### Ionisation energy and minimum direct gap of films with (001) faces

The table below lists the ionisation energy and minimum direct gap of 17 films with (001) faces, all calculated with PBE0@PBE in GPAW. The calculations were done on structures relaxed beforehand with a separate method, r2SCAN.

```
crystal        crystal structure             film  ionisation energy (eV)  minimum direct gap (eV)
BaCl2(001)                  Pnma            9.4 Å                     8.2                     7.26
HfO2(001)                   Pbca            5.1 Å                     8.9                     5.75
KSbS2(001)                  C2/c            5.8 Å                     5.7                     2.90
TaNO(001)                   C2/m           12.8 Å                     7.2                     3.80
MgO(001)               rock salt            8.4 Å                     6.9                     5.86
CsClO4(001)                F-43m            4.0 Å                     8.6                     7.86
NaCl(001)              rock salt           11.2 Å                     8.1                     7.13
Al2Si2O7(001)               C2/c            8.8 Å                     8.4                     7.25
Hf2N2O(001)                 C2/c            7.2 Å                     8.1                     5.00
AlGaInN3(001)               P2_1            9.8 Å                     7.3                     3.48
KHgS(001)                   C2/m           21.3 Å                     3.8                     2.54
C(001)                      Ia-3  8.9 Å, H-capped                     4.4                     3.93
AgCl(001)              rock salt            5.5 Å                     7.3                     4.60
Li4HN(001)                I4_1/a            9.8 Å                     3.6                     2.77
SiGeO4(001)              P-42_1m           11.2 Å                     8.1                     3.71
SiO2(001)               P4_12_12            8.9 Å                     9.8                     6.45
LaLuO3(001)               P2_1/m           13.3 Å                     5.7                     4.96
```

The ionisation energy and the minimum direct gap tend to rise together: where the ionisation energy is higher, the minimum direct gap is usually larger too. SiGeO4(001) and MgO(001) go against this tendency. SiGeO4(001) has the higher ionisation energy (8.1 eV against 6.9 eV), yet its minimum direct gap is smaller: 3.71 eV against 5.86 eV. A second exception appears when AlGaInN3(001) is compared with LaLuO3(001). AlGaInN3(001) has the higher ionisation energy (7.3 eV against 5.7 eV), yet its minimum direct gap of 3.48 eV is smaller than the 4.96 eV found for LaLuO3(001). The ionisation energy is highest for SiO2(001), at 9.8 eV, and lowest for Li4HN(001), at 3.6 eV.